Calculated Fermi velocity and mean nearest-neighbour distance of crystals of space group F-43m

For 14 crystals of space group F-43m I computed the Fermi velocity and mean nearest-neighbour distance with revTPSS in VASP. The table gives the results. The mean atomic mass is not a calculated result but follows from the formula.

```
crystal  mean Fermi velocity (×10⁵ m/s)  mean atomic mass (u)  mean nearest-neighbour distance (Å)
TiAlWMo                           2.535                  88.7                                2.715
GaFe2Co                           2.686                  60.1                                2.444
Fe2CoPb                           3.113                  94.5                                2.599
Fe2CoSn                           3.327                  72.3                                2.552
Fe2CoGe                           3.966                  60.8                                2.443
Fe2CoSi                           4.580                  49.7                                2.399
Ag2HgSi                           7.336                 111.1                                2.851
Li2InRh                           7.575                  57.9                                2.697
Ag2HgBi                           7.773                 156.3                                3.038
Ag2HgGe                           8.339                 122.2                                2.886
Li2InPt                           9.112                  80.9                                2.722
Ag2HgSn                           9.745                 133.8                                2.969
Li2InAg                          10.504                  59.1                                2.803
Li2InAu                          10.816                  81.4                                2.782
```

Ag2HgBi has the largest mean nearest-neighbour distance in the table (3.038 Å), and Fe2CoSi has the smallest mean nearest-neighbour distance (2.399 Å). As a tendency, I see a larger mean nearest-neighbour distance in the crystals whose mean atomic mass is higher. An exception to this tendency: Fe2CoPb has a mean atomic mass of 94.5 u, above the 59.1 u of Li2InAg, but its mean nearest-neighbour distance (2.599 Å) is smaller than that of Li2InAg (2.803 Å). I find a further exception in Li2InRh and Fe2CoGe. For Li2InRh I get a mean atomic mass of 57.9 u and a mean nearest-neighbour distance of 2.697 Å, whereas Fe2CoGe, with the higher mean atomic mass of 60.8 u, has a mean nearest-neighbour distance of 2.443 Å, which is smaller.